### Record of maximum atomic spin moment and gap between filled and empty levels for point defects in crystals that contain scandium

The table below lists the maximum atomic spin moment and gap between filled and empty levels of 9 point defects in crystals that contain scandium, all calculated with r2SCAN in the unnamed code. Structures used here came from an earlier relaxation with PBE.

| crystal | crystal structure | defect | max. spin moment of an atom (μB) | gap between filled and empty levels (eV) |
|---|---|---|---|---|
| LuScSi2O7 | C2 | Ca-doped, cell of 44 atoms | 0.13 | 0.0 |
| LaSc3N4 | Cmmm | N vacancy (next to 2 La and 4 Sc), cell of 31 atoms | 0.04 | 0.0 |
| Sc2ZnGeO6 | R3 | Zn-on-Sc antisite (site 1 of 2), cell of 40 atoms | 0.13 | 0.0 |
| Y2Sc3InN6 | Pm | N vacancy (site 6 of 6), cell of 35 atoms | 0.07 | 0.1 |
| ScAlInN3 | Cc | Zn-doped, cell of 36 atoms | 0.32 | 0.2 |
| YSc2In2N5 | Immm | 4% Si | 0.24 | 0.4 |
| Sc2O3 | C2/m | Sc vacancy (site 1 of 3), cell of 29 atoms | 0.73 | 0.4 |
| ScAlO3 | R32 | P-doped, cell of 40 atoms | 0.34 | 1.1 |
| ScInSiGeO7 | P1 | P-doped, cell of 33 atoms | 0.35 | 1.5 |

The table showed a tendency for the maximum atomic spin moment to be larger in crystals whose gap between filled and empty levels was larger. The N vacancy in Y2Sc3InN6 and Ca-doped LuScSi2O7 were one exception. Although the N vacancy in Y2Sc3InN6 had the larger gap between filled and empty levels (0.1 eV, against 0.0 eV for Ca-doped LuScSi2O7), its maximum atomic spin moment of 0.07 μB was smaller than the 0.13 μB of Ca-doped LuScSi2O7.